Band gap, electron affinity and ionisation energy for films with (11-20) faces

The data cover 13 films with (11-20) faces. Their band gap, electron affinity and ionisation energy were computed in VASP at the HSE03 level. Before these calculations, all structures were relaxed with r2SCAN.

| crystal | crystal structure | film | band gap (eV) | electron affinity (eV) | ionisation energy (eV) |
|---|---|---|---|---|---|
| ScCuTe2(11-20) | P3m1 | 8.5 Å | 1.60 | 3.7 | 5.3 |
| MgZnO2(11-20) | R3m | 8.1 Å | 3.19 | 3.2 | 6.4 |
| Ge4SnTe4Se(11-20) | R3m | 6.3 Å | 0.91 | 4.3 | 5.2 |
| Hg2TeSe(11-20) | R3m | 9.1 Å | 1.13 | 4.3 | 5.5 |
| Cd2HgTeS2(11-20) | P3m1 | 6.4 Å | 1.95 | 3.9 | 5.8 |
| Cd2PCl(11-20) | P3m1 | 4.3 Å | 2.49 | 3.5 | 6.0 |
| ScGaN2(11-20) | P3m1 | 5.0 Å | 2.30 | 2.6 | 4.9 |
| Al2In3As5(11-20) | R3m | 8.4 Å | 1.64 | 3.8 | 5.4 |
| Al3GaInP5(11-20) | R3m | 3.9 Å | 2.69 | 3.5 | 6.2 |
| Ga5Sb2As2P(11-20) | R3m | 4.1 Å | 1.83 | 3.6 | 5.4 |
| AlGaPN(11-20) | P3m1 | 5.2 Å | 1.83 | 3.9 | 5.7 |
| SnPb4Te3S2(11-20) | R-3m | 8.8 Å | 1.40 | 3.5 | 4.9 |
| ZnHgTeSe(11-20) | P3m1 | 10.8 Å | 1.42 | 4.3 | 5.7 |

The largest band gap in the table belongs to MgZnO2(11-20), at 3.19 eV. The smallest belongs to Ge4SnTe4Se(11-20), at 0.91 eV. Crystals with a larger band gap mostly have a smaller electron affinity. This is a tendency, and exceptions occur.

Cd2HgTeS2(11-20) and SnPb4Te3S2(11-20) form an exception. The band gap of Cd2HgTeS2(11-20) is 1.95 eV, against 1.40 eV for SnPb4Te3S2(11-20). The electron affinity of Cd2HgTeS2(11-20) is 3.9 eV, which is larger than the 3.5 eV of SnPb4Te3S2(11-20). SnPb4Te3S2(11-20) and ZnHgTeSe(11-20) agree closely in band gap, with 1.40 eV and 1.42 eV. They differ clearly in electron affinity, with 3.5 eV and 4.3 eV. Split the table by whether the crystals contain selenium. The 3 that do have a mean band gap of 1.15 eV. The others average 2.09 eV.